**Calculated elastic constant C11, Young's modulus and elastic constant C12 of crystals that contain tin**

Calculations with PET-MAD-S 1.6 in UPET 0.3.1 were carried out for 12 crystals that contain tin, and the resulting elastic constant C11, Young's modulus and elastic constant C12 are collected below. The mean atomic mass follows directly from the formula of each crystal and is not a calculated result.

\begin{tabular}{lrrrrr}
\hline
crystal & structure & mean atomic mass (u) & C11 (GPa) & Young's modulus (GPa) & C12 (GPa) \\
\hline
Ge2SnN4 & I-42d & 46 & 249 & 213.6 & 138.7 \\
Ge3Sn3P2N6 & P-6 & 51 & 136 & 106.3 & 66.3 \\
Ge3Sn3P5N3 & P-6 & 55 & 82 & 71.8 & 27.4 \\
Cs4TiSnCl12 & P4/mmm & 62 & 21 & 15.4 & 4.5 \\
MgSn2As2 & R-3m & 82 & 91 & 65.8 & 28.4 \\
Sn3SeS2 & P-3m1 & 83 & 89 & 69.8 & 30.3 \\
GeSn & rock salt & 96 & 126 & 66.4 & 13.8 \\
GeSn3 & P-4m2 & 107 & 75 & 53.0 & 22.7 \\
SrSn2 & P4\_332 & 108 & 45 & 14.6 & 33.8 \\
In2AuSn2Sb & R3m & 131 & 65 & 38.2 & 39.4 \\
Ag2AuSn & P-3m1 & 133 & 105 & 52.5 & 73.3 \\
Hg3Pt2Sn & R3m & 185 & 107 & 29.2 & 89.4 \\
\hline
\end{tabular}

A general tendency is seen: as the Young's modulus becomes higher, the elastic constant C11 mostly becomes higher too. One departure from this is found for Ge3Sn3P5N3 compared with Hg3Pt2Sn. The Young's modulus is higher for Ge3Sn3P5N3 (71.8 GPa against 29.2 GPa), but the elastic constant C11 is lower (82 GPa against 107 GPa). For Ge2SnN4, an elastic constant C11 of 249 GPa is obtained, the highest in the table. The lowest, 21 GPa, is obtained for Cs4TiSnCl12.